This page collects the calculated maximum atomic spin moment, maximum gap near the Fermi level and change in volume per atom of 13 point defects in crystals that contain potassium, obtained with PBEsol in the unnamed code.

| crystal | crystal structure | defect | max. spin moment of an atom (μB) | max. gap near the Fermi level (eV) | change in volume (%) |
|---|---|---|---|---|---|
| K5CuSb2 | R-3m | Ge-doped, +1.2% biaxial strain in the (0001) plane, cell of 32 atoms | 0.11 | 0.34 | -0.19 |
| KAuS | Cmcm | Bi-doped, cell of 24 atoms | 0.18 | 1.09 | 3.39 |
| K2CO3 | C2/c | 8.33% B | 0.18 | 3.84 | 0.41 |
| KZn2BBr2O3 | R32 | Sb-doped, cell of 63 atoms | 0.20 | 2.50 | 1.75 |
| KHF2 | I4/mcm | S-doped, cell of 32 atoms | 0.21 | 3.98 | 5.64 |
| K2NaAlF6 | Fm-3m | Zn-doped, cell of 40 atoms | 0.27 | 6.40 | 1.70 |
| K3NbO8 | I-42m | N-doped, cell of 24 atoms | 0.31 | 1.28 | 1.41 |
| KSrCO3F | P-6m2 | N-doped, cell of 42 atoms | 0.33 | 2.93 | 0.58 |
| K6Si2O7 | P2_1/c | N-doped, cell of 30 atoms | 0.48 | 2.30 | 0.96 |
| K2TaSbO6 | Fm-3m | N-doped, cell of 40 atoms | 0.49 | 1.89 | 0.62 |
| KNaTa2O6 | P4/mmm | N-doped, cell of 40 atoms | 0.52 | 1.22 | 0.42 |
| KNbO3 | Amm2 | N-doped, cell of 40 atoms | 0.55 | 1.27 | 0.53 |
| KTaO3 | cubic perovskite | 16.7% N | 0.56 | 0.86 | 2.13 |

There is no clear link between change in volume per atom and maximum gap near the Fermi level here. Averaged over the 9 crystals that contain oxygen, the change in volume per atom is 0.98 %. For the others it is 2.63 %.